Computed values for crystals of space group Cm: formation energy and maximum atomic spin moment

Calculations with rVV10, performed in VASP, provide the formation energy and maximum atomic spin moment of 7 crystals of space group Cm, which are shown in the table. While the other quantities were calculated, the mean atomic mass is obtained simply from the formula.

```
crystal,formation energy (eV/atom),max. spin moment of an atom (μB),mean atomic mass (u)
Fe2P2Se3S3,-0.1921,3.2,50.7
HfVPd3Te10,-0.3200,1.2,121.6
VPtSnS6,-0.5823,1.1,61.9
HfVPd3Se10,-0.4834,0.9,89.2
HfVPd3S10,-0.6528,0.8,58.0
Pt2ReSnS8,-0.3983,0.5,79.3
Cu3GeO4,-0.7361,0.4,40.9
```

- Crystals with a larger maximum atomic spin moment tend to have a higher formation energy as well, although the relation is not strict.
- Not every pair follows this rule. With 1.1 μB against 0.5 μB, VPtSnS6 has a larger maximum atomic spin moment than Pt2ReSnS8, but its formation energy is lower: −0.5823 eV/atom compared with −0.3983 eV/atom.
- A clear trend appears in the series HfVPd3S10 0.8 μB, HfVPd3Se10 0.9 μB, HfVPd3Te10 1.2 μB. Here a single element moves down its group, and the maximum atomic spin moment becomes larger each time.